# Calculated maximum atomic spin moment and distance to the site's neighbours for point defects in crystals that contain sulfur

Unnamed-code calculations at the PBE level gave the maximum atomic spin moment and distance to the site's neighbours of the 6 point defects in crystals that contain sulfur listed here.

```
crystal  crystal structure                      defect  max. spin moment of an atom (μB)  mean distance to neighbours (Å)
CoSO4                 Cmcm   H-doped, cell of 36 atoms                              2.38                            1.361
MgS              rock salt   P-doped, cell of 54 atoms                              0.33                            2.631
MnS                 Cmc2_1  As-doped, cell of 32 atoms                              3.87                            2.475
Ga2TeS2             I4_1md                    12.5% As                              0.35                            2.460
Rb2MnS2               Ibam  Au-doped, cell of 30 atoms                              3.98                            2.788
Al2S3                   Cc   I-doped, cell of 30 atoms                              0.17                            2.756
```

The largest distance to the site's neighbours belongs to Au-doped Rb2MnS2, the smallest to H-doped CoSO4. There is no evident relation between distance to the site's neighbours and maximum atomic spin moment in these data. For As-doped MnS and Ga2TeS2 with 12.5% As, the distance to the site's neighbours is close (2.475 Å, 2.460 Å), while the maximum atomic spin moment is not (3.87 μB, 0.35 μB).